Crystals of three elements and their Poisson's ratio, isotopically pure lattice thermal conductivity at 300 K and Grüneisen parameter

Below, the table shows the Poisson's ratio, isotopically pure lattice thermal conductivity at 300 K and Grüneisen parameter of 6 crystals of three elements, as we calculate them with PET-OMAD-S in UPET 0.3.1. Unlike the other columns, the mean atomic mass is not a calculated result but follows from the formula.

```
crystal   structure  Poisson's ratio  lattice thermal conductivity at 300 K, single isotopes (W/(m K))  Grüneisen parameter at 300 K  mean atomic mass (u)
AlB3As4       P-43m            0.230                                                             89.28                          0.68                    45
Ga3InAs4      P-43m            0.268                                                             16.86                          0.68                    78
SrZn2As2      P-3m1            0.249                                                              4.54                          1.50                    74
Na2HgO2      I4/mmm            0.242                                                              4.52                          1.34                    56
ZnCdO2         P3m1            0.394                                                              4.41                          0.34                    52
Cd2HgS3        Imm2            0.377                                                              2.39                          0.44                    87
```

SrZn2As2 has the largest Grüneisen parameter in the table (1.50), and ZnCdO2 has the smallest Grüneisen parameter (0.34). The Grüneisen parameter and the Poisson's ratio mostly move in opposite directions: a larger Grüneisen parameter usually comes with a lower Poisson's ratio. Compared with AlB3As4, SrZn2As2 goes against the trend. It has a larger Grüneisen parameter, 1.50 instead of 0.68, and still its Poisson's ratio of 0.249 is higher than the 0.230 of AlB3As4.